# Crystals of space group Cm that contain nitrogen: minimum direct gaps

For 8 crystals of space group Cm that contain nitrogen, the table gives the minimum direct gaps as calculated with HSEsol in VASP 6.6.1. A relaxation with PBEsol provides the crystal structures for these calculations. The column for mean atomic mass comes from the formula alone.

\begin{tabular}{lrr}
\hline
crystal & minimum direct gap (eV) & mean atomic mass (u) \\
\hline
ScGa2In3N6 & 1.861 & 51.08 \\
ScAl2In3N6 & 2.427 & 43.95 \\
Y2ScGaN4 & 2.282 & 43.56 \\
Ga3AlN4 & 3.727 & 36.52 \\
YSc2AlN4 & 2.383 & 32.73 \\
Sc2AlGaN4 & 2.590 & 30.33 \\
ScAl4InN6 & 4.181 & 29.31 \\
SiGeN2O & 5.515 & 28.95 \\
\hline
\end{tabular}

For minimum direct gap, the values run between 1.861 eV for ScGa2In3N6 and 5.515 eV for SiGeN2O. In most cases, a larger minimum direct gap goes together with a lower mean atomic mass. Compare ScAl2In3N6 with Y2ScGaN4: ScAl2In3N6 has the larger minimum direct gap, 2.427 eV against 2.282 eV, while its mean atomic mass of 43.95 u is higher than the 43.56 u of Y2ScGaN4. ScAl2In3N6 and YSc2AlN4 show that a similar minimum direct gap (2.427 eV and 2.383 eV) can go with clearly different mean atomic masses (43.95 u and 32.73 u).

These results say nothing about whether every crystal here can actually be made. Some exist only on paper.